**Results for crystals that contain nitrogen: mean nearest-neighbour distance and elastic constant C33**

The table below lists the mean nearest-neighbour distance and elastic constant C33 of 14 crystals that contain nitrogen, all of which I calculated with PET-OMat-S in UPET 0.3.1.

```
crystal      structure  mean nearest-neighbour distance (Å)  C33 (GPa)
CrMo3N4          P-6m2                                2.114        745
VMo3N4           P-3m1                                2.143        743
TaN           P6_3/mmc                                2.225        677
Ta4Cr3WN8        P-6m2                                2.131        663
Si5PbN8           R-3m                                1.869        412
YScAlN3           P3m1                                2.228        400
InBN2            P-4m2                                1.793        388
GaBAsN             R3m                                1.809        340
Al4In4AsN7        P3m1                                2.011        244
Cu4SeC4S3N4        R3m                                1.487        203
CoCu3N             R3m                                1.798        200
TiIn2CoN4        P-6m2                                2.051        152
LiAgPbN2         P-4m2                                2.284         93
Ba3AgN        P6_3/mmc                                2.959         49
```

At the top of the range for mean nearest-neighbour distance is Ba3AgN with 2.959 Å, and at the bottom is Cu4SeC4S3N4 with 1.487 Å. I also checked whether the mean nearest-neighbour distance depends on the elastic constant C33, but the values in the table show no clear link.